Table of crystals that contain carbon with their computed densities of states near the Fermi level

What you see in the table are the densities of states near the Fermi level of 16 crystals that contain carbon, calculated with LDA using FLEUR. We took the structures as relaxed with PBE and did not relax them again. The mean atomic mass is just the formula's atomic masses averaged, so it is not an output of the calculations.

| crystal | structure | mean atomic mass (u) | DOS within 0.2 eV of the Fermi level (states/eV per atom) |
|---|---|---|---|
| Li6SeC | P-6m2 | 17 | 0.10 |
| Li6CO | P-6m2 | 9 | 0.11 |
| Zr2HfC3 | I4/mmm | 66 | 0.15 |
| HfC | rock salt | 95 | 0.15 |
| Ti4C3N | Pm-3m | 30 | 0.23 |
| Ta2C | CdI2 type | 125 | 0.24 |
| Zr5C2N3 | R-3m | 52 | 0.26 |
| Hf2CO | R-3m | 96 | 0.26 |
| Hf5CN4 | R-3m | 96 | 0.29 |
| Zr2CO | R-3m | 53 | 0.30 |
| MoC | NiAs type | 54 | 0.39 |
| Ti2CO | R-3m | 31 | 0.44 |
| ZrZnAgC2 | I-4m2 | 58 | 0.44 |
| Ti3AlC | Pm-3m | 37 | 0.61 |
| TiWMoC2 | R3m | 70 | 0.69 |
| Na4Ca2CS2 | P4/mmm | 28 | 0.87 |

Knowing the mean atomic mass of a crystal here doesn't let you guess its density of states near the Fermi level. There is no clear pattern between them.